## Density of states near the Fermi level and density in a set of crystals that contain ruthenium

For this part of the report we calculated the density of states near the Fermi level and density of 6 crystals that contain ruthenium using HSE06 in the unnamed code, and the results are collected in the table.

| crystal | structure | DOS within 0.2 eV of the Fermi level (states/eV per atom) | density (g/cm³) |
|---|---|---|---|
| SrRuO3 | I4/mcm | 0.18 | 6.6 |
| Ba2TiRuO6 | P4/mmm | 0.09 | 6.8 |
| Ba2CeRuO6 | Fm-3m | 0.26 | 6.9 |
| AlCuRu2 | Heusler | 0.93 | 9.4 |
| PdRu | P-3m1 | 0.94 | 12.3 |
| IrRu | P-3m1 | 0.77 | 17.9 |

Crystals with a higher density of states near the Fermi level mostly also have a higher density. SrRuO3 and Ba2TiRuO6 depart from this pattern. The density of states near the Fermi level is higher for SrRuO3 (0.18 states/eV per atom) than for Ba2TiRuO6 (0.09 states/eV per atom), yet the density of SrRuO3, at 6.6 g/cm³, is lower than the 6.8 g/cm³ found for Ba2TiRuO6. For the 3 crystals in the table that contain oxygen, the mean density of states near the Fermi level comes to 0.18 states/eV per atom. For all the others it is 0.88 states/eV per atom. Looking at the density of states near the Fermi level, the two ends are PdRu (0.94 states/eV per atom) and Ba2TiRuO6 (0.09 states/eV per atom).